Computed formation energy and mean nearest-neighbour distance across crystals of space group R32 that contain nitrogen

Calculations with rVV10 in the unnamed plane-wave code provided the formation energy and mean nearest-neighbour distance of 6 crystals of space group R32 that contain nitrogen, which are summarized in the table below. Note on the table: the mean atomic mass follows from the formula and is not an output of the calculations.

| crystal | mean atomic mass (u) | formation energy (eV/atom) | mean nearest-neighbour distance (Å) |
|---|---|---|---|
| B6PN5 | 13.8 | -0.85 | 1.50 |
| B6AsN5 | 17.5 | -0.69 | 1.52 |
| AlB2N3 | 15.1 | -0.87 | 1.54 |
| B6SbN5 | 21.4 | -0.33 | 1.55 |
| ScB2N3 | 18.1 | -0.92 | 1.56 |
| Ta3CN2 | 97.1 | -0.87 | 2.26 |

At the upper end of the mean nearest-neighbour distance column stands Ta3CN2 with 2.26 Å. At the lower end stands B6PN5 with 1.50 Å. When the crystals are compared pairwise, the one with the higher mean atomic mass mostly has the larger mean nearest-neighbour distance too.

An exception is found in B6AsN5 and AlB2N3. The mean atomic mass is 17.5 u for B6AsN5 and 15.1 u for AlB2N3, so B6AsN5 has the higher mean atomic mass, while its mean nearest-neighbour distance, 1.52 Å, is smaller than that of AlB2N3, 1.54 Å. The series B6PN5 1.50 Å, B6AsN5 1.52 Å, B6SbN5 1.55 Å replaces one element by the next one down the same group, and the mean nearest-neighbour distance increases with every step.